The table lists the minimum direct gaps of 11 crystals of space group Cm, calculated with PBE in SIESTA. The structures used here are those relaxed with PBEsol. Unlike the other columns, the mean atomic mass comes from the formula alone.

| crystal | mean atomic mass (u) | minimum direct gap (eV) |
|---|---|---|
| AlGaIn2As4 | 78.3 | 0.41 |
| ScGe2SbTe5 | 105.6 | 0.52 |
| Sc3SbTe3Se3 | 87.6 | 0.72 |
| Mg2Zn3CdO6 | 37.8 | 1.06 |
| YSc2Ga3N6 | 39.3 | 1.12 |
| YSc2In3N6 | 50.6 | 1.15 |
| YSc2Al3N6 | 28.7 | 1.22 |
| Al5In3N8 | 37.0 | 1.81 |
| Zn2SeS | 60.4 | 1.96 |
| ScAlGa2O6 | 30.7 | 3.35 |
| Al2GaN3 | 27.6 | 3.42 |

Where the mean atomic mass is higher, the minimum direct gap is mostly smaller. Zn2SeS and Mg2Zn3CdO6 run against the tendency. Zn2SeS has the higher mean atomic mass, 60.4 u against 37.8 u, yet the larger minimum direct gap, 1.96 eV against 1.06 eV. Down the group, the minimum direct gap changes without a steady direction: YSc2Al3N6 1.22 eV, YSc2Ga3N6 1.12 eV, YSc2In3N6 1.15 eV. Of the crystals, 5 contain aluminium. Their mean minimum direct gap is 2.04 eV, against 1.09 eV for the rest.